For 11 films that contain oxygen, the band gap, ionisation energy and surface energy were calculated with r2SCAN, using the unnamed code. The results are given in the following table.

| crystal | crystal structure | film | band gap (eV) | ionisation energy (eV) | surface energy (J/m²) |
|---|---|---|---|---|---|
| SiO2(001) | P4_12_12 | 10.6 Å | 4.42 | 8.4 | 2.2 |
| MgZnO2(010) | C2/m | 6.0 Å | 1.54 | 5.1 | 2.0 |
| Al3GaO6(11-20) | R-3 | 4.9 Å | 4.11 | 7.7 | 1.6 |
| TiO2(001) | I4_1/amd | 11.9 Å | 1.77 | 6.4 | 1.3 |
| HfO2(100) | P4_2/nmc | 3.5 Å | 4.48 | 6.4 | 1.1 |
| SnPbO3(110) | Cmcm | 6.2 Å | 2.16 | 5.6 | 0.9 |
| Na3VO4(100) | I-42m | 10.0 Å | 3.30 | 5.6 | 0.8 |
| AlGaO3(100) | C2/m | 6.0 Å | 4.02 | 7.5 | 0.6 |
| SrO2(100) | Cmcm | 12.9 Å | 2.93 | 4.3 | 0.4 |
| BiVO4(100) | I4_1/amd | 3.7 Å | 3.68 | 7.7 | 0.4 |
| Li2SO4(100) | P2_1/c | 8.1 Å | 6.69 | 7.5 | 0.3 |

Among these crystals the surface energy is highest for SiO2(001) (2.2 J/m²) and lowest for Li2SO4(100) (0.3 J/m²). No clear connection between the band gap and the surface energy is apparent in these data.